Calculated net spin moment per atom and density of states near the Fermi level of films with (100) faces

This table covers 8 films with (100) faces. For each, it gives the net spin moment per atom and density of states near the Fermi level, calculated with LDA in SIESTA. The crystal structures were relaxed with PBE beforehand.

```
crystal	crystal structure	film	net moment per atom (μB)	DOS within 0.2 eV of the Fermi level (states/eV per atom)
NaMnP(100)	P4/nmm	5.6 Å	0.75	0.615
FeCoNi(100)	I4mm	5.0 Å	1.72	1.313
MnCoAs2(100)	Pmn2_1	3.4 Å	0.54	0.860
Fe2As(100)	P4/nmm	7.3 Å	1.52	1.124
Fe2Co5(100)	C2/m	7.9 Å	1.98	1.325
Fe3Ni2Pt(100)	Cmmm	3.7 Å	1.78	1.052
TaVO4(100)	Cmmm	6.6 Å	0.27	0.334
Fe2Co3Pt(100)	–	8 Å, Pt at the surface	1.85	1.182
```

Crystals with a larger net spin moment per atom tend to have a higher density of states near the Fermi level. NaMnP(100) and MnCoAs2(100) go against this trend. The net spin moment per atom of NaMnP(100) is larger (0.75 μB against 0.54 μB). Yet its density of states near the Fermi level is lower: 0.615 states/eV per atom against 0.860 states/eV per atom. The mean density of states near the Fermi level is 1.199 states/eV per atom among the 5 crystals that contain iron and 0.603 states/eV per atom among the remaining ones.